**Change in volume per atom and substitution energy for a set of aluminium-doped crystals that contain oxygen**

Calculated change in volume per atom and substitution energy are given for 7 aluminium-doped crystals that contain oxygen, using PET-OMat-S as implemented in UPET.

```
crystal    crystal structure                      defect  change in volume (%)  substitution energy (eV)
YScSi2O7                  C2  Al-doped, cell of 33 atoms                 1.341                      1.73
Li2SiO3               Cmc2_1  Al-doped, cell of 36 atoms                 1.260                      2.13
MgZnO2                  Amm2  Al-doped, cell of 24 atoms                 1.020                     −1.60
MgZn3O4                 P3m1  Al-doped, cell of 48 atoms                −0.348                     −2.82
HfGeSn2O8               Immm  Al-doped, cell of 24 atoms                −2.964                     −1.29
HfPbO3                   R3c  Al-doped, cell of 30 atoms                −4.356                     −0.68
Zr2SiGeO8              P-4m2  Al-doped, cell of 24 atoms                −5.027                      3.59
```

Across the set, substitution energy spans −2.82 eV (Al-doped MgZn3O4) to 3.59 eV (Al-doped Zr2SiGeO8). We see no systematic dependence of change in volume per atom on substitution energy here.

The defects considered are neutral. Their energies are given for atoms exchanged with the pure elements.